**Computed longitudinal speed of sound and transverse speed of sound for a set of crystals that contain germanium**

This table reports calculated longitudinal speed of sound and transverse speed of sound for 12 crystals that contain germanium. All values come from PET-MAD-S 1.6 calculations performed in UPET.

\begin{tabular}{lrr}
\hline
crystal & longitudinal speed of sound (km/s) & transverse speed of sound (km/s) \\
\hline
KGeI3 (cubic perovskite) & 2.9 & 1.66 \\
Ge4SnPb3 (Amm2) & 3.2 & 1.67 \\
Ge4Sn3Te7 (C2/m) & 3.5 & 2.08 \\
Si4Ge4SnPb3 (P1) & 3.8 & 2.03 \\
MgGeSbAs (P-4) & 4.2 & 2.23 \\
CuGeAsSe (R3m) & 4.4 & 2.37 \\
RuGe (P2\_13) & 4.9 & 2.58 \\
Mg2GeSnAs2P2 (C2) & 5.0 & 2.69 \\
TaRuGe (P4/nmm) & 5.0 & 2.80 \\
VWGe4 (C2/m) & 5.8 & 3.66 \\
Ti4GeC3 (P-43m) & 6.3 & 2.21 \\
HfGe2SnO8 (I-4) & 6.5 & 3.27 \\
\hline
\end{tabular}

A positive relation between longitudinal speed of sound and transverse speed of sound is apparent. Crystals whose longitudinal speed of sound is higher generally have a higher transverse speed of sound, though not in every case. Ti4GeC3 and RuGe go against this tendency. Ti4GeC3 has the higher longitudinal speed of sound of the two (6.3 km/s against 4.9 km/s). Yet its transverse speed of sound is lower: 2.21 km/s against 2.58 km/s.